Crystals that contain magnesium compared by band gap, density and mean nearest-neighbour distance

For 9 crystals that contain magnesium, the band gap, density and mean nearest-neighbour distance were computed with r2SCAN+D3(BJ), using the unnamed code. The results are given in the table. Unlike the other columns, the mean atomic mass follows from the chemical formula and needs no calculation.

| crystal | mean atomic mass (u) | band gap (eV) | density (g/cm³) | mean nearest-neighbour distance (Å) |
|---|---|---|---|---|
| MgZnH4O4 (C2/m) | 16 | 3.768 | 3.332 | 1.19 |
| MgP2O6 (C2/m) | 20 | 5.946 | 3.071 | 1.58 |
| MgS (NiAs type) | 28 | 4.100 | 2.697 | 2.59 |
| Mg4TeS3 (Pm) | 40 | 2.735 | 2.705 | 2.48 |
| MgSnO2 (Pmm2) | 44 | 1.582 | 4.391 | 2.03 |
| MgSn2O3 (Cmme) | 52 | 0.000 | 4.947 | 2.09 |
| MgPSe3 (R-3) | 58 | 2.466 | 4.094 | 2.30 |
| Mg3Te2Se (P3m1) | 68 | 2.511 | 3.681 | 2.67 |
| MgZnHgTe3 (Imm2) | 112 | 1.182 | 5.834 | 2.72 |

MgZnHgTe3 has the largest mean nearest-neighbour distance in the table (2.72 Å), and MgZnH4O4 the smallest (1.19 Å). Crystals with a larger mean nearest-neighbour distance mostly have a higher mean atomic mass as well, though this is a tendency and not a strict rule. Compare MgS with MgSn2O3. Although MgS has the larger mean nearest-neighbour distance (2.59 Å versus 2.09 Å), its mean atomic mass of 28 u is lower than the 52 u of MgSn2O3.